This data set holds 9 films with (001) faces with their mean nearest-neighbour distance and surface energy, all calculated with EAM using LAMMPS.

| crystal | crystal structure | film | mean nearest-neighbour distance (Å) | surface energy (J/m²) |
|---|---|---|---|---|
| Ag(001) | fcc | 8.2 Å | 2.86 | 0.702 |
| AlAg(001) | I4_1/amd | 10.5 Å | 2.81 | 0.996 |
| Ag3Au(001) | C2/m | 9.8 Å | 2.80 | 1.160 |
| AgAu6(001) | C2/m | 19.1 Å | 2.80 | 1.285 |
| Pt(001) | fcc | 15.6 Å | 2.72 | 1.651 |
| Co3Ni2Pt(001) | I4_1/amd | 15.8 Å | 2.51 | 2.038 |
| Fe2CoPt(001) | Cmcm | 8.1 Å | 2.44 | 2.280 |
| ReW2(001) | Fmmm | 6.6 Å | 2.68 | 2.498 |
| W(001) | bcc | 4.7 Å | 2.68 | 2.694 |

W(001) came out with the highest surface energy (2.694 J/m²), while Ag(001) had the lowest (0.702 J/m²). A higher surface energy tended to go with a smaller mean nearest-neighbour distance in this table.

W(001) and Fe2CoPt(001) did not fit this. The surface energy of W(001) was higher (2.694 J/m² against 2.280 J/m²), but its mean nearest-neighbour distance, 2.68 Å, was larger than the 2.44 Å of Fe2CoPt(001). Averaged over the 4 crystals that contain silver, the surface energy was 1.036 J/m². For the remaining crystals the mean was 2.232 J/m².